Data: band gaps of crystals of space group P3_121

The following 10 crystals of space group P3_121 are listed with their band gaps, as calculated in GPAW with HSE06@PBE. Geometry relaxation was done separately, with PBE. Mean atomic mass: from the formula, not from the calculations.

\begin{tabular}{lrr}
\hline
crystal & band gap (eV) & mean atomic mass (u) \\
\hline
BeH2 & 6.991 & 3.68 \\
BeF2 & 10.451 & 15.67 \\
AlNO4 & 7.472 & 17.50 \\
S & 3.611 & 32.06 \\
GaAsO4 & 4.906 & 34.77 \\
AlSbO4 & 4.439 & 35.46 \\
AlBiO4 & 2.801 & 49.99 \\
BeBr2 & 6.225 & 56.27 \\
GaBiO4 & 2.422 & 57.12 \\
BaZnO2 & 3.848 & 58.68 \\
\hline
\end{tabular}

The table shows a tendency toward a smaller band gap in crystals with a higher mean atomic mass. One exception: BeBr2, with mean atomic mass 56.27 u, has a band gap of 6.225 eV, while S, with mean atomic mass 32.06 u, has 3.611 eV. So BeBr2 has the higher mean atomic mass but its band gap is larger.

Although BeBr2 and GaBiO4 are nearly equal in mean atomic mass, at 56.27 u and 57.12 u, their band gap differs clearly, at 6.225 eV and 2.422 eV. Of the crystals listed, BeF2 has the largest band gap and GaBiO4 the smallest.